Computed band gaps for a set of crystals that contain cadmium

Calculated values (SCAN, GPAW 26.7.0) of the band gaps are tabulated for 6 crystals that contain cadmium. The crystal structures had been relaxed beforehand with PBE+D3(BJ). The mean atomic mass requires no calculation beyond the formula.

```
crystal  structure  mean atomic mass (u)  band gap (eV)
CdCl2         R-3m                    61           3.98
CdBr2         R-3m                    91           3.28
CdI2          R-3m                   122           2.35
CdHgCl4      P-4m2                    76           2.33
CdSe        P3_221                    96           0.87
CdSnO2        P4mm                    66           0.71
```

The band gap ranges from 0.71 eV for CdSnO2 to 3.98 eV for CdCl2. The mean atomic mass does not follow the band gap in any clear way here.